Each of the 9 films that contain chlorine in the table was calculated with LAK in VASP, and the rows give the resulting electron affinity, band gap and ionisation energy. All calculations start from structures that were relaxed earlier with r2SCAN.

```
crystal           crystal structure    film  electron affinity (eV)  band gap (eV)  ionisation energy (eV)
Rb2TeCl6(111)                 Fm-3m  18.3 Å                     3.4            2.9                    6.29
BaCl2(001)                     Pnma   4.7 Å                     1.9            6.3                    8.24
KClO3(11-20)                    R3m  11.4 Å                     0.9            6.0                    6.85
YClO(100)                    P4/nmm   9.7 Å                     1.5            4.8                    6.25
Ba2TlPCl2(11-20)              P-6m2   8.9 Å                     2.3            0.6                    2.92
LiCl(110)                 rock salt  19.7 Å                     1.3            5.8                    7.15
CaCl2(010)                     Pnnm  19.2 Å                     2.3            5.9                    8.23
BaCSNCl(010)                 P2_1/m   4.6 Å                     2.1            4.6                    6.77
Cs3BrCl2(11-20)               P-3m1   9.9 Å                     1.2            4.4                    5.58
```

Of all crystals in the table, BaCl2(001) has the highest ionisation energy, at 8.24 eV, and Ba2TlPCl2(11-20) the lowest, at 2.92 eV. The band gap and the ionisation energy move mostly in the same direction: a larger band gap usually goes with a higher ionisation energy. KClO3(11-20) and LiCl(110) go against this tendency: KClO3(11-20) has the larger band gap (6.0 eV against 5.8 eV), yet its ionisation energy is lower, 6.85 eV against 7.15 eV.